## Minimum direct gaps of crystals of four elements

The table lists the minimum direct gaps of 10 crystals of four elements, calculated with PBEsol+D3 in SIESTA 5.4.2. The geometries used here were relaxed with PBE beforehand. The mean atomic mass follows from the formula alone and was not calculated.

| crystal | minimum direct gap (eV) | mean atomic mass (u) |
|---|---|---|
| Al2GaPN2 (P2_1) | 2.580 | 30 |
| Mg2GeSnN4 (Pc) | 1.714 | 37 |
| AlInAsP (R3m) | 0.714 | 62 |
| Zn4SiGeO8 (I-4) | 2.306 | 35 |
| La2AlGaO6 (P4/mmm) | 3.497 | 47 |
| MgZnGeO4 (I2_12_12_1) | 2.399 | 32 |
| AlIn2As2P (P3m1) | 0.394 | 73 |
| Rb2CaMgF6 (Fm-3m) | 6.563 | 35 |
| MgAl4CdO8 (F-43m) | 3.428 | 27 |
| La2AlTlO6 (P4/mmm) | 1.184 | 61 |

The largest minimum direct gap belongs to Rb2CaMgF6 at 6.563 eV, the smallest minimum direct gap to AlIn2As2P at 0.394 eV. Minimum direct gap and mean atomic mass mostly run opposite: a larger minimum direct gap usually comes with a lower mean atomic mass. Not all crystals follow this. La2AlGaO6 has a larger minimum direct gap than MgZnGeO4 (3.497 eV against 2.399 eV) but a higher mean atomic mass (47 u against 32 u). Averaged over the 3 crystals that contain phosphorus, the minimum direct gap is 1.229 eV. For the others it is 3.013 eV.